# Results for niobium-doped crystals: substitution energy and gap between filled and empty levels

This table summarises the substitution energy and gap between filled and empty levels of 8 niobium-doped crystals. Each value comes from a PBEsol calculation run in the unnamed code.

| crystal | crystal structure | defect | substitution energy (eV) | gap between filled and empty levels (eV) |
|---|---|---|---|---|
| Zr3GeO8 | I-42m | Nb-doped, cell of 24 atoms | 3.36 | 0.481 |
| HfTiO4 | I-4m2 | Nb-doped, cell of 30 atoms | 1.33 | 0.000 |
| Ba4Ta2O9 | P6_3/m | Nb-doped, cell of 30 atoms | 0.57 | 3.954 |
| CdGeP2 | I-42d | Nb-doped, cell of 32 atoms | 0.52 | 0.000 |
| Ta2VO6 | P4_2/mnm | Nb-doped, cell of 36 atoms | 0.43 | 0.000 |
| Sr3V2O8 | R-3m | Nb-doped, cell of 26 atoms | 0.17 | 3.687 |
| TaAs | I4_1md | Nb-doped, cell of 36 atoms | -0.30 | 0.000 |
| Cu2WP2Cl2 | – | Nb-doped, sheet, cell of 28 atoms | -1.11 | 0.222 |

There is no obvious connection between the gap between filled and empty levels and the substitution energy of these crystals.

Only neutral defects are considered, and atoms added or removed are exchanged with the pure elements.